Listed below are the mean nearest-neighbour distance and surface energy of 12 films that contain selenium, as calculated with MACE-MPA-0 in MACE.

```json
[
  {"crystal": "ZrHfSe4(11-20)", "crystal structure": "R-3m", "film": "9.9 Å", "mean nearest-neighbour distance (Å)": 2.62, "surface energy (J/m²)": -0.08},
  {"crystal": "TaNbSe8(100)", "crystal structure": "P422", "film": "11.8 Å", "mean nearest-neighbour distance (Å)": 2.63, "surface energy (J/m²)": 0.06},
  {"crystal": "GeSb2Te2Se2(10-11)", "crystal structure": "R-3m", "film": "7.1 Å", "mean nearest-neighbour distance (Å)": 2.67, "surface energy (J/m²)": 0.11},
  {"crystal": "Cd2Hg3Te3Se2(010)", "crystal structure": "Cm", "film": "9.2 Å", "mean nearest-neighbour distance (Å)": 2.71, "surface energy (J/m²)": 0.12},
  {"crystal": "Pb2TeSe(11-20)", "crystal structure": "R-3m", "film": "4.5 Å", "mean nearest-neighbour distance (Å)": 2.92, "surface energy (J/m²)": 0.16},
  {"crystal": "PdSe2(001)", "crystal structure": "Pa-3", "film": "9.4 Å", "mean nearest-neighbour distance (Å)": 2.46, "surface energy (J/m²)": 0.19},
  {"crystal": "Bi2Se3(001)", "crystal structure": "Pnma", "film": "5.7 Å", "mean nearest-neighbour distance (Å)": 2.72, "surface energy (J/m²)": 0.21},
  {"crystal": "Cd3Se2S(100)", "crystal structure": "Imm2", "film": "4.3 Å", "mean nearest-neighbour distance (Å)": 2.54, "surface energy (J/m²)": 0.22},
  {"crystal": "MgZn3Se2S2(11-20)", "crystal structure": "P3m1", "film": "4.0 Å", "mean nearest-neighbour distance (Å)": 2.34, "surface energy (J/m²)": 0.25},
  {"crystal": "Pb5SeS4(100)", "crystal structure": "C2/m", "film": "18.5 Å", "mean nearest-neighbour distance (Å)": 2.84, "surface energy (J/m²)": 0.29},
  {"crystal": "Zn3SeS2(100)", "crystal structure": "Imm2", "film": "5.8 Å", "mean nearest-neighbour distance (Å)": 2.33, "surface energy (J/m²)": 0.41},
  {"crystal": "BaSe(110)", "crystal structure": "rock salt", "film": "13.9 Å", "mean nearest-neighbour distance (Å)": 3.23, "surface energy (J/m²)": 0.59}
]
```

The highest surface energy in the table belongs to BaSe(110), at 0.59 J/m², and the lowest to ZrHfSe4(11-20), at −0.08 J/m². Knowing the mean nearest-neighbour distance of a crystal here says little about its surface energy.